# Density and volume per atom for a set of crystals that contain germanium

We calculated the density and volume per atom for 10 crystals that contain germanium and collected the results in the table below. The method was PBEsol, and the program was Quantum ESPRESSO. The column with the mean atomic mass was taken from the formulas, not from the calculations.

\begin{tabular}{lrrr}
\hline
crystal & density (g/cm³) & volume per atom (Å³) & mean atomic mass (u) \\
\hline
MgCu2GeSe4 (I-42m) & 5.044 & 22.22 & 67.49 \\
Si2Ge (P-3m1) & 3.417 & 20.87 & 42.93 \\
Sr2GePbO6 (Fm-3m) & 7.108 & 12.87 & 55.11 \\
ZrW3Si4Ge (Cm) & 10.312 & 14.81 & 91.97 \\
TiGeO4 (I-4m2) & 4.618 & 11.06 & 30.75 \\
Zr4Ir7Ge6 (Im-3m) & 13.212 & 15.87 & 126.25 \\
Cr6CdGe (Pm-3) & 8.316 & 12.41 & 62.13 \\
GeSnPbC (R3m) & 7.710 & 22.10 & 102.64 \\
MgGeO3 (Pnma) & 5.212 & 9.24 & 28.99 \\
SiGe4 (Imma) & 4.777 & 22.15 & 63.72 \\
\hline
\end{tabular}

Next we compared the density with the mean atomic mass. Crystals with a higher density mostly had a higher mean atomic mass as well, though not in every case. The trend breaks for Sr2GePbO6 and MgCu2GeSe4. Although the density of Sr2GePbO6 is higher (7.108 g/cm³, compared with 5.044 g/cm³ for MgCu2GeSe4), the mean atomic mass of Sr2GePbO6 is lower (55.11 u, compared with 67.49 u). Although the atoms of MgCu2GeSe4 were heavier, it was the less dense of the two. The reason was that they took up more room: 22.22 Å³ per atom against 12.87 Å³ for Sr2GePbO6. Density is the mean atomic mass divided by the volume per atom, so the larger volume more than made up for the extra mass. Of all the crystals, Zr4Ir7Ge6 had the highest density (13.212 g/cm³), while Si2Ge had the lowest (3.417 g/cm³).